Effective electron mass, band gap and effective hole mass for a set of crystals that contain thallium

Calculations with PBEsol in SIESTA 5.4.2 were carried out for 9 crystals that contain thallium, and the resulting effective electron mass, band gap and effective hole mass are collected in the table. The column with the mean atomic mass is derived from the formula, not from the calculated results. The band gaps given here were calculated with PBEsol, which typically yields values below the measured ones. Not all of these crystals are necessarily accessible in practice. Such calculations cannot show this, and some of the structures are hypothetical.

| crystal | structure | mean atomic mass (u) | electron mass (mₑ) | band gap (eV) | hole mass (mₑ) |
|---|---|---|---|---|---|
| TlPbBr3 | cubic perovskite | 130.26 | 0.180 | 1.40 | 0.12 |
| VTl3SeS3 | R3m | 104.90 | 1.144 | 1.52 | 0.78 |
| CaTlBr3 | cubic perovskite | 96.83 | 0.432 | 3.19 | 1.63 |
| AlTlAsP | Cc | 84.31 | 0.047 | 0.51 | 0.11 |
| Tl3Cu5O4 | Cm | 82.91 | 0.383 | 0.36 | 0.76 |
| CsTlSn2Cl6 | P4/mmm | 78.74 | 0.131 | 0.55 | 0.06 |
| AlGaTlP3 | Imm2 | 65.67 | 0.093 | 0.97 | 0.18 |
| TlPO3 | P-42_1c | 56.67 | 0.564 | 3.33 | 1.22 |
| NaTlH2O2 | Pm | 43.56 | 0.581 | 1.86 | 0.76 |

- The largest band gap in the table is found for TlPO3 (3.33 eV), and the smallest band gap for Tl3Cu5O4 (0.36 eV).
- A larger band gap mostly goes together with a larger effective hole mass in this table.
- An exception is found for TlPbBr3 and Tl3Cu5O4: TlPbBr3 has the larger band gap of the two (1.40 eV against 0.36 eV), yet its effective hole mass is smaller (0.12 mₑ against 0.76 mₑ).